Calculations with vdW-DF-cx in SIESTA gave the densities of states near the Fermi level of 12 crystals that contain selenium, which are collected in this table. The calculations used structures previously relaxed with PBEsol. The mean atomic mass was taken from the formula and was not calculated.

| crystal | mean atomic mass (u) | DOS within 0.2 eV of the Fermi level (states/eV per atom) |
|---|---|---|
| Ti2SeS (P-6m2) | 52 | 0.53 |
| VCrSe2 (P-3m1) | 65 | 0.92 |
| CrFeTeSe (P3m1) | 79 | 0.51 |
| Fe2TeSe (Pmmn) | 80 | 1.03 |
| TaVSe5 (I4mm) | 90 | 0.63 |
| ZnHgSeO (P3m1) | 90 | 0.30 |
| CrAgTeSe (R3m) | 92 | 0.43 |
| Cd3SnSe4 (Cmmm) | 96 | 0.14 |
| TlAgSe2 (I4_1/amd) | 118 | 0.57 |
| TlAgSe2 (R-3m) | 118 | 0.64 |
| TlAgSe2 (R3m) | 118 | 0.29 |
| BiSb3Te5Se (Imm2) | 129 | 0.58 |

Sorting the crystals by density of states near the Fermi level did not bring the mean atomic masses into any clear order. The highest density of states near the Fermi level in the table, 1.03 states/eV per atom, was found for Fe2TeSe. The lowest, 0.14 states/eV per atom, was found for Cd3SnSe4.